Listed below are 8 cadmium vacancies together with their defect formation energy, outward shift of the neighbours and maximum shift of a host atom. These quantities were computed with PET-OMat-S, and the calculations were run in UPET.

```
crystal      crystal structure                                                defect  defect formation energy (eV)  mean outward shift of neighbours (Å)  max. shift of a host atom (Å)
GaInCdO4                  Imma                          Cd vacancy, cell of 27 atoms                         5.126                                  0.10                           0.18
Zn2Cd3HgSe6               P3m1            Cd vacancy (site 3 of 3), cell of 35 atoms                         2.887                                 -0.17                           0.18
Ga2CdS4                    I-4                          Cd vacancy, cell of 34 atoms                         3.717                                 -0.18                           0.19
MgCd3HgTe5                Imm2            Cd vacancy (site 2 of 3), cell of 29 atoms                         2.491                                 -0.18                           0.20
Mg2ZnCd2Te5                 Cm            Cd vacancy (site 1 of 2), cell of 29 atoms                         2.620                                 -0.21                           0.24
CdPbTeSe                   R3m                          Cd vacancy, cell of 27 atoms                         1.415                                  0.15                           0.26
Cd8Au5                   I-43m           Cd vacancy (11-fold site), cell of 25 atoms                         0.068                                 -0.15                           0.54
Zn2Cd3TeSe4               Imm2  Cd vacancy (next to 2 Se and 2 Te), cell of 29 atoms                         2.005                                 -0.37                           0.92
```

As a rule, though with some deviations, the crystals whose maximum shift of a host atom is larger are those whose defect formation energy is lower. A counterexample is provided by the Cd vacancy in Ga2CdS4 and the Cd vacancy in Zn2Cd3HgSe6. With a maximum shift of a host atom of 0.19 Å, the Cd vacancy in Ga2CdS4 exceeds the 0.18 Å of the Cd vacancy in Zn2Cd3HgSe6 in this respect, yet its defect formation energy is higher: 3.717 eV, as opposed to 2.887 eV for the Cd vacancy in Zn2Cd3HgSe6.

All defects considered are neutral, with energies given relative to the pure elements as the source and sink of atoms.